### Density, mean nearest-neighbour distance and band gap computed for crystals that contain gallium

What follows is a table of density, mean nearest-neighbour distance and band gap for 9 crystals that contain gallium, computed with r2SCAN+SOC in VASP.

| crystal | density (g/cm³) | mean nearest-neighbour distance (Å) | band gap (eV) |
|---|---|---|---|
| GaInTe3 (R32) | 6.18 | 2.862 | 0.00 |
| GaB2PN2 (P3m1) | 4.26 | 1.653 | 0.98 |
| GaSb (zinc blende) | 5.51 | 2.657 | 0.16 |
| GaP (zinc blende) | 4.13 | 2.361 | 1.83 |
| GaInSe3 (R32) | 5.90 | 2.623 | 0.00 |
| GaRh (CsCl type) | 10.56 | 2.603 | 0.00 |
| Sc2AlGaN4 (P4/mmm) | 4.88 | 2.141 | 0.77 |
| GaInO3 (R32) | 6.89 | 2.030 | 2.32 |
| GaN (rock salt) | 7.38 | 2.112 | 1.11 |

As a rough guide, the crystals whose mean nearest-neighbour distance is larger are mostly the ones whose band gap is smaller. An example that does not fit is GaSb, whose mean nearest-neighbour distance of 2.657 Å is larger than the 2.603 Å of GaRh, while its band gap, at 0.16 eV, is larger than the 0.00 eV of GaRh. Likewise, GaP has a larger mean nearest-neighbour distance than GaB2PN2 (2.361 Å and 1.653 Å), but the band gap of GaP is larger than that of GaB2PN2, with 1.83 eV against 0.98 eV.